Computed density of states near the Fermi level and volume per atom for a set of crystals that contain silver

Calculated values of density of states near the Fermi level and volume per atom are reported here for 16 crystals that contain silver. They were obtained with the unnamed plane-wave code at the PBE level. Unlike the other columns, the mean atomic mass is obtained from the formula alone and not from the calculations.

| crystal | structure | mean atomic mass (u) | DOS within 0.2 eV of the Fermi level (states/eV per atom) | volume per atom (Å³) |
|---|---|---|---|---|
| ZnNiAgPd | Cm | 84.59 | 0.63 | 14.5 |
| NiCuAgPd | Cm | 84.13 | 0.93 | 14.1 |
| AgAuPdBi | R-3m | 155.06 | 0.32 | 19.8 |
| TiAg | P4/nmm | 77.87 | 0.59 | 17.2 |
| CuAgSn8 | C222 | 112.11 | 0.44 | 25.6 |
| In2NiCuAg4 | Pmm2 | 97.92 | 0.40 | 17.2 |
| In2NiAg | F-43m | 99.05 | 0.39 | 18.7 |
| GaAg6Sb | P-6m2 | 104.84 | 0.28 | 18.8 |
| Al3Ag | P2/c | 47.20 | 0.36 | 16.9 |
| Li4CuAgBi2 | R3m | 77.14 | 0.06 | 18.8 |
| MgAg4Sb2 | R-3m | 99.90 | 0.21 | 21.3 |
| AgO | P4_2/mmc | 61.93 | 0.45 | 15.1 |
| In4CuAg | I422 | 105.12 | 0.42 | 21.9 |
| LiAg | P3m1 | 57.41 | 0.34 | 17.6 |
| NiAgO2 | P6_3/mmc | 49.64 | 0.52 | 11.7 |
| CoAg | R-3m | 83.40 | 0.97 | 14.6 |

CuAgSn8 shows the largest volume per atom of all entries, 25.6 Å³. At the other end of the range lies NiAgO2, with 11.7 Å³. The volume per atom and the mean atomic mass are positively correlated in this set, in that a larger volume per atom usually goes together with a higher mean atomic mass. A comparison of LiAg and ZnNiAgPd runs against this tendency. LiAg has the larger volume per atom of the two (17.6 Å³ against 14.5 Å³), while its mean atomic mass (57.41 u) is lower than that of ZnNiAgPd (84.59 u). In2NiCuAg4 (17.2 Å³) and Al3Ag (16.9 Å³) differ little in volume per atom. Their mean atomic masses, 97.92 u and 47.20 u, are however clearly distinct.